### Crystals of space group R3m compared by effective electron mass and minimum direct gap

We calculated the effective electron mass and minimum direct gap of 12 crystals of space group R3m with LDA, using CP2K, and list them in the table. The mean atomic mass needs no calculation of the crystal, since it follows from the formula alone.

| crystal | electron mass (mₑ) | mean atomic mass (u) | minimum direct gap (eV) |
|---|---|---|---|
| Al2Ga3As5 | 0.06 | 64 | 0.8 |
| Zn4HgTe5 | 0.06 | 110 | 0.6 |
| Zn3CdHgS5 | 0.11 | 67 | 0.6 |
| Mg3Cd5Te6Se2 | 0.12 | 97 | 0.6 |
| Mg4TeSe3 | 0.17 | 58 | 1.3 |
| InGaZnO4 | 0.19 | 45 | 1.2 |
| Al3Ga4N7 | 0.24 | 33 | 2.6 |
| ScBi2SbS6 | 0.30 | 78 | 0.6 |
| SiPbAsP | 0.31 | 85 | 1.1 |
| Al2AsP | 0.32 | 40 | 2.2 |
| Y3AlInN5 | 0.38 | 48 | 1.3 |
| B5P3N2 | 0.41 | 17 | 1.4 |

Crystals with a higher mean atomic mass tend to have a smaller minimum direct gap. Not every pair fits, however. Compared with Zn3CdHgS5, SiPbAsP has the higher mean atomic mass, 85 u against 67 u, and still its minimum direct gap of 1.1 eV is larger than the 0.6 eV of Zn3CdHgS5. Among the crystals, 4 contain aluminium. Their minimum direct gap averages 1.7 eV, while that of the others averages 0.9 eV.